**Data brief: density, elastic constant C12 and longitudinal speed of sound of crystals that contain tin**

The density, elastic constant C12 and longitudinal speed of sound of 12 crystals that contain tin were computed at the MACE-MPA-0 level with MACE. The table below gives the results.

| crystal | density (g/cm³) | C12 (GPa) | longitudinal speed of sound (km/s) |
|---|---|---|---|
| TiCd2SnO6 (R3) | 6.268 | 126 | 5.469 |
| CaMoSnO6 (P312) | 4.650 | 111 | 5.718 |
| BeAg2SnSe4 (I-4) | 5.466 | 42 | 3.568 |
| BaNb2SnO6 (P4/mmm) | 6.323 | 116 | 6.169 |
| HfMn2SnO6 (R3) | 6.627 | 145 | 6.293 |
| NaLaSn2O6 (P4/mmm) | 6.051 | 76 | 6.471 |
| Ba2NbSnO6 (I4/m) | 6.508 | 43 | 5.248 |
| CuAg2Sn (I-4m2) | 9.270 | 67 | 3.138 |
| Sn2Sb2O7 (Fd-3m) | 6.587 | 95 | 6.130 |
| TiSnO3 (cubic perovskite) | 5.810 | 130 | 7.082 |
| Cu2SnBi (P-6m2) | 9.159 | 63 | 3.179 |
| Li2LaSn (Heusler) | 5.252 | 24 | 4.388 |

The elastic constant C12 mostly rose with the longitudinal speed of sound across the table. Against this, NaLaSn2O6 had a higher longitudinal speed of sound than TiCd2SnO6 (6.471 km/s and 5.469 km/s), while its elastic constant C12 was lower (76 GPa and 126 GPa). The comparison of Li2LaSn with CuAg2Sn also went against the tendency: with the higher longitudinal speed of sound of the two (4.388 km/s against 3.138 km/s), Li2LaSn still had the lower elastic constant C12 (24 GPa against 67 GPa). The highest elastic constant C12 in the table belonged to HfMn2SnO6 (145 GPa), the lowest to Li2LaSn (24 GPa).